# Point defects in crystals that contain germanium: distance to the site's neighbours, change in volume per atom and density of states near the Fermi level

The table below lists the distance to the site's neighbours, change in volume per atom and density of states near the Fermi level of 12 point defects in crystals that contain germanium, all calculated with PBEsol in VASP.

| crystal | crystal structure | defect | mean distance to neighbours (Å) | change in volume (%) | DOS within 0.4 eV of the Fermi level (states/eV per atom) |
|---|---|---|---|---|---|
| Si2GeSn | R3m | 25% Sb, −2.4% biaxial strain in the (0001) plane | 2.79 | 1.2 | 0.2 |
| Ti3GeC2 | P6_3/mmc | 5.56% Zr | 2.20 | 1.4 | 0.3 |
| Ge5Sn3 | P-43m | 8.33% C | 2.08 | -5.0 | 0.1 |
| SrAg2Ge2 | I4/mmm | Ba-doped, cell of 25 atoms | 3.44 | 1.2 | 0.3 |
| Zr5Ge3 | P6_3/mcm | 16.7% Sn | 3.00 | 2.5 | 0.5 |
| PdIrGe | P4/nmm | Bi-doped, cell of 24 atoms | 2.67 | 2.9 | 0.7 |
| Zn3Pt3Ge2 | Pm | 16.7% Mg | 2.70 | -0.4 | 0.3 |
| Ti5Ge3 | P6_3/mcm | Ta-doped, cell of 32 atoms | 2.66 | 0.5 | 0.7 |
| Ge | diamond | P-doped, cell of 32 atoms | 2.42 | 0.0 | 0.1 |
| SiGe2Sn | P6_3mc | 25% Nb, +0.8% biaxial strain in the (0001) plane | 2.53 | -0.3 | 0.3 |
| Ti2SiGe | Pmma | 25% Sb | 2.72 | 3.7 | 0.7 |
| Ni4Si3Ge | R3 | 6.25% Pd | 2.66 | 1.6 | 0.4 |

In this set, Ti2SiGe with 25% Sb stands at the top in change in volume per atom, with 3.7 %, and Ge5Sn3 with 8.33% C at the bottom, with -5.0 %. The change in volume per atom and the density of states near the Fermi level tend to rise together: most crystals with a larger change in volume per atom also have a higher density of states near the Fermi level. The comparison of Ti3GeC2 with 5.56% Zr with Ta-doped Ti5Ge3 runs against this pattern. Although Ti3GeC2 with 5.56% Zr has a larger change in volume per atom (1.4 % versus 0.5 %), its density of states near the Fermi level of 0.3 states/eV per atom is lower than that of Ta-doped Ti5Ge3 (0.7 states/eV per atom). The same kind of departure appears when Si2GeSn with 25% Sb is compared with Zn3Pt3Ge2 with 16.7% Mg. At 1.2 %, the change in volume per atom of Si2GeSn with 25% Sb is larger than that of Zn3Pt3Ge2 with 16.7% Mg, which is -0.4 %, but the density of states near the Fermi level of Si2GeSn with 25% Sb, at 0.2 states/eV per atom, is lower than the value of 0.3 states/eV per atom for Zn3Pt3Ge2 with 16.7% Mg. The 3 crystals that contain tin have a mean change in volume per atom of -1.4 %, compared with 1.5 % for the others.